A comparison of density and mean nearest-neighbour distance among crystals that contain silver

For 10 crystals that contain silver, the density and mean nearest-neighbour distance were calculated with PET-OMAD-S+D3(BJ) using UPET 0.3.1, and the results are collected in the following table. Of the quantities in the table, the mean atomic mass is the one that follows from the formula rather than from a calculation.

```
crystal     structure  mean atomic mass (u)  density (g/cm³)  mean nearest-neighbour distance (Å)
Cs2LuAgI6       Fm-3m                 131.0             5.61                               3.1323
AgCl        CsCl type                  71.7             6.73                               2.8430
InCd2AgSe4      I-42m                  95.4             5.91                               2.5843
Li5AgCl6         C2/m                  29.6             3.03                               2.5006
LaAgSO           P3m1                  73.7             5.88                               2.3926
GaAg2BSe4         I-4                  76.5             6.14                               2.2284
AlAgO2           R-3m                  41.7             6.83                               2.0644
InAgW2O8           P2                  59.9             8.19                               1.9049
LiGa2AgO4        P3m1                  39.8             5.66                               1.8765
Ag2CO3       P6_3/mmc                  46.0             5.89                               1.6825
```

Among all entries, the highest density is found for InAgW2O8 and the lowest density for Li5AgCl6, with values of 8.19 g/cm³ and 3.03 g/cm³ respectively. The density and the mean nearest-neighbour distance do not appear to be related in any consistent way for these crystals. Although the density of InCd2AgSe4 (5.91 g/cm³) is close to that of Ag2CO3 (5.89 g/cm³), the mean nearest-neighbour distance is 2.5843 Å for the one and 1.6825 Å for the other.